We calculated the defect formation energy and maximum gap near the Fermi level of 7 point defects in crystals that contain oxygen with HSE06, using the unnamed code, and collect the results here.

| crystal | crystal structure | defect | defect formation energy (eV) | max. gap near the Fermi level (eV) |
|---|---|---|---|---|
| Sr3GeO5 | P-43m | Ge vacancy, cell of 35 atoms | 10.416 | 2.41 |
| CaHf2PbO6 | Imm2 | O vacancy (site 1 of 3), cell of 39 atoms | 6.044 | 2.29 |
| PbTiO3 | P2_1/m | Pb vacancy, cell of 29 atoms | 4.209 | 2.23 |
| K2Ge2Pb2O7 | P-3 | O vacancy (4-fold site), cell of 25 atoms | 3.475 | 2.80 |
| Mg2V2O7 | C2/m | O vacancy (4-fold site), cell of 32 atoms | 3.412 | 2.41 |
| InAgSe2O8 | C2/m | O vacancy (site 3 of 3), cell of 35 atoms | 1.249 | 3.02 |
| Y3Sc2Al3O12 | Ia-3d | Sc-on-Y antisite, cell of 80 atoms | 0.952 | 5.96 |

- In this table, the Ge vacancy in Sr3GeO5 has the highest defect formation energy, at 10.416 eV, and the Sc-on-Y antisite in Y3Sc2Al3O12 the lowest, at 0.952 eV.
- The defect formation energy and the maximum gap near the Fermi level tend to move in opposite directions, so a higher defect formation energy usually comes with a smaller maximum gap near the Fermi level.
- One exception is the Ge vacancy in Sr3GeO5, with a defect formation energy of 10.416 eV and a maximum gap near the Fermi level of 2.41 eV, compared with the Pb vacancy in PbTiO3, with a defect formation energy of 4.209 eV and a maximum gap near the Fermi level of 2.23 eV. Its defect formation energy is higher, but its maximum gap near the Fermi level is larger.

These are neutral defects, and the energies assume that atoms are exchanged with the pure elements.